### Minimum optical phonon frequency, mean nearest-neighbour distance and density of states near the Fermi level of crystals of three elements

For 9 crystals of three elements, the table gives the minimum optical phonon frequency, mean nearest-neighbour distance and density of states near the Fermi level as calculated with PBEsol in Quantum ESPRESSO 7.5.

```
crystal  structure  min. optical phonon at Γ (cm⁻¹)  mean nearest-neighbour distance (Å)  DOS within 0.2 eV of the Fermi level (states/eV per atom)
HfNi2Sn    Heusler                           115.30                               2.6840                                                       0.52
PtSnS4        P2/m                            53.55                               2.4087                                                       0.12
NiPt2Os     P4/mmm                           115.10                               2.6730                                                       1.27
TiWC          P3m1                           186.76                               2.1025                                                       0.34
LiSnPb2    Heusler                            55.59                               3.2386                                                       0.57
KCu4S3      P4/mmm                            65.26                               2.4203                                                       0.46
NbMoSi        P3m1                           112.75                               2.5276                                                       0.65
NiIrSi2     Pmc2_1                           121.63                               2.3244                                                       0.34
VMoC2         R-3m                           104.79                               2.0968                                                       0.54
```

Sorting by the mean nearest-neighbour distance does not give any clear pattern in the minimum optical phonon frequency. The mean nearest-neighbour distance is almost equal for TiWC and VMoC2, at 2.1025 Å and 2.0968 Å. Their minimum optical phonon frequency differs clearly: 186.76 cm⁻¹ against 104.79 cm⁻¹.